Using SIESTA, I obtained the effective hole mass, band gap and mean nearest-neighbour distance of 11 crystals that contain aluminium at the RPBE level. These calculated values are listed in the table.

| crystal | hole mass (mₑ) | band gap (eV) | mean nearest-neighbour distance (Å) |
|---|---|---|---|
| AlIn3N4 (Cm) | 0.2 | 0.34 | 2.059 |
| Al6InSb7 (R3m) | 0.2 | 0.66 | 2.730 |
| Al5As3P2 (R3m) | 0.3 | 1.56 | 2.445 |
| Al2AsP (R3m) | 0.3 | 1.49 | 2.437 |
| Al6As5P (P31m) | 0.3 | 1.84 | 2.463 |
| Al3As2P (Cmc2_1) | 0.3 | 1.95 | 2.436 |
| Al6AsP5 (P31m) | 0.4 | 2.00 | 2.407 |
| YAlO3 (cubic perovskite) | 0.8 | 2.90 | 2.023 |
| Al2GaInO6 (R3) | 2.2 | 2.70 | 1.955 |
| ScAl2InO6 (R3) | 2.3 | 3.14 | 1.955 |
| AlInO3 (R3c) | 2.9 | 2.05 | 1.968 |

I observe a general tendency for the effective hole mass to be smaller in crystals whose mean nearest-neighbour distance is larger, with some exceptions. The trend breaks down for Al5As3P2 relative to AlIn3N4. Its mean nearest-neighbour distance is larger, at 2.445 Å against 2.059 Å, but its effective hole mass is larger, at 0.3 mₑ against 0.2 mₑ.